Crystals of space group Cmmm that contain aluminium and their maximum zone-centre phonon frequency without LO shift and density

This table holds the maximum zone-centre phonon frequency without LO shift and density of 6 crystals of space group Cmmm that contain aluminium. The numbers come from PBEsol calculations run in SIESTA.

```
crystal  max. phonon at Γ, no LO shift (cm⁻¹)  density (g/cm³)
LaAl2Ni                                   357             5.25
TiAl2                                     364             3.61
AlMo                                      366             6.81
BaSrAl8                                   372             3.27
BaCaAl8                                   386             2.99
TaAlO4                                    845             7.28
```

Knowing the density of a crystal in this table does not help you guess its maximum zone-centre phonon frequency without LO shift. The maximum zone-centre phonon frequency without LO shift is highest for TaAlO4 (845 cm⁻¹) and lowest for LaAl2Ni (357 cm⁻¹).